## Computed band gaps of crystals that contain antimony

For 13 crystals that contain antimony, the band gaps given here were computed at the WC level using FLEUR MaX-R8.1. Before these calculations, all structures were relaxed with rev-vdW-DF2. The mean atomic mass given in the table is derived from the composition alone.

```
crystal,structure,band gap (eV),mean atomic mass (u)
InGeSb3Te7,P3m1,0.00,120.5
GeSb2Te3Se,R3m,0.21,111.1
ScGe2SbTe5,P3m1,0.41,105.6
Sb2Te2Se,R-3m,0.00,115.5
GaGeSb3Te7,P3m1,0.00,116.7
GaGe2SbTe5,P3m1,0.00,108.3
YGeSb3Te7,P3m1,0.39,118.3
GeBiSb3Te7,P3m1,0.15,128.3
Ge2Sb2Te5,P-3m1,0.25,114.1
AlGe2SbSe5,P3m1,0.28,76.5
Ge2BiSbTe5,P3m1,0.39,123.8
ScGeSb3Te7,P3m1,0.40,114.7
SnBiSbTe4,R3m,0.20,137.1
```

With mean atomic masses of 116.7 u and 114.7 u, GaGeSb3Te7 and ScGeSb3Te7 are nearly alike in this respect, but their band gaps, 0.00 eV and 0.40 eV, are clearly apart. The mean atomic mass and the band gap appear to be unrelated for the crystals considered here. Band gaps calculated with WC are usually smaller than measured ones.